I calculated the formation energy, density, mean nearest-neighbour distance and maximum zone-centre phonon frequency without LO shift of 12 crystals that contain arsenic with LDA, using CP2K, and put the results in the table below.

| crystal | formation energy (eV/atom) | density (g/cm³) | mean nearest-neighbour distance (Å) | max. phonon at Γ, no LO shift (cm⁻¹) |
|---|---|---|---|---|
| AlBBiAs (P3m1) | 0.3066 | 6.755 | 2.2547 | 716 |
| AlBSbAs (Pmm2) | 0.1516 | 4.860 | 2.2679 | 568 |
| GaSb3As3P (Pmm2) | 0.0156 | 6.181 | 2.5773 | 301 |
| Al2Sb2AsP3 (P3m1) | -0.0288 | 3.953 | 2.4621 | 441 |
| In2BiAs (I-42d) | -0.0876 | 6.710 | 2.6917 | 215 |
| In2SbAs (R3m) | -0.1371 | 5.772 | 2.6657 | 211 |
| AlGaIn2Sb3As (Amm2) | -0.1579 | 5.445 | 2.5982 | 306 |
| AlGa2SbAs2 (Imm2) | -0.2745 | 5.026 | 2.4806 | 363 |
| AlAs (zinc blende) | -0.5013 | 3.790 | 2.4384 | 362 |
| Al4As3P (R3m) | -0.5279 | 3.475 | 2.4032 | 440 |
| LaAlAsP (P3m1) | -0.5341 | 4.104 | 2.5323 | 336 |
| ZrCoAs (half-Heusler) | -0.9683 | 7.970 | 2.4787 | 264 |

- In general, the mean nearest-neighbour distance goes down as the maximum zone-centre phonon frequency without LO shift goes up. Where the maximum zone-centre phonon frequency without LO shift is higher, the mean nearest-neighbour distance tends to be smaller.
- I'd point to AlGaIn2Sb3As and ZrCoAs as one exception. The maximum zone-centre phonon frequency without LO shift is 306 cm⁻¹ for AlGaIn2Sb3As and 264 cm⁻¹ for ZrCoAs, while the mean nearest-neighbour distance is 2.5982 Å for AlGaIn2Sb3As and 2.4787 Å for ZrCoAs, so the mean nearest-neighbour distance of AlGaIn2Sb3As is larger despite its higher maximum zone-centre phonon frequency without LO shift.
- Of all the entries, AlBBiAs comes out with the highest maximum zone-centre phonon frequency without LO shift (716 cm⁻¹), while the lowest maximum zone-centre phonon frequency without LO shift belongs to In2SbAs (211 cm⁻¹).
- Averaged over the 8 crystals that contain aluminium, the maximum zone-centre phonon frequency without LO shift is 442 cm⁻¹. For the rest it is 248 cm⁻¹.

Volumes from LDA are usually slightly too small, and the densities slightly too high as a result.